Crystals that contain bismuth: elastic constant C11, elastic constant C13 and density

What follows is a table of elastic constant C11, elastic constant C13 and density for 10 crystals that contain bismuth, computed with MACE-MPA-0 in MACE 0.3.16.

| crystal | structure | C11 (GPa) | C13 (GPa) | density (g/cm³) |
|---|---|---|---|---|
| BiSb7 | R3m | 67.5 | 27.14 | 6.668 |
| AlAu2BiO4 | P-3m1 | 121.9 | 91.98 | 9.846 |
| Cu3BiTe4 | I-42m | 46.9 | 36.23 | 6.405 |
| ZnGeBi2O6 | R3 | 182.1 | 27.40 | 8.433 |
| MnFeBi2O6 | R-3 | 183.7 | 56.31 | 8.248 |
| NaNdBiI | P4/mmm | 60.5 | 15.73 | 6.003 |
| TaCd2BiO6 | R-3 | 241.4 | 93.89 | 8.313 |
| AlInBi2 | R3m | 49.0 | 24.76 | 6.425 |
| LiHf2BiO6 | R3 | 154.0 | 44.32 | 8.280 |
| La2FeBiO6 | P-6m2 | 175.4 | 88.71 | 6.450 |

The density is highest for AlAu2BiO4 (9.846 g/cm³) and lowest for NaNdBiI (6.003 g/cm³). On the whole, the elastic constant C11 goes up with the density: where the density is higher, the elastic constant C11 is mostly higher too.

Compare AlAu2BiO4 with MnFeBi2O6: the density is 9.846 g/cm³ for AlAu2BiO4 and 8.248 g/cm³ for MnFeBi2O6, so AlAu2BiO4 has the higher density. Even so, its elastic constant C11 of 121.9 GPa is lower than the 183.7 GPa of MnFeBi2O6. Averaged over the 6 crystals that contain oxygen, the density is 8.262 g/cm³. For the remaining crystals the mean is 6.375 g/cm³. Although TaCd2BiO6 and LiHf2BiO6 hardly differ in density (8.313 g/cm³, 8.280 g/cm³), they differ clearly in elastic constant C11 (241.4 GPa, 154.0 GPa).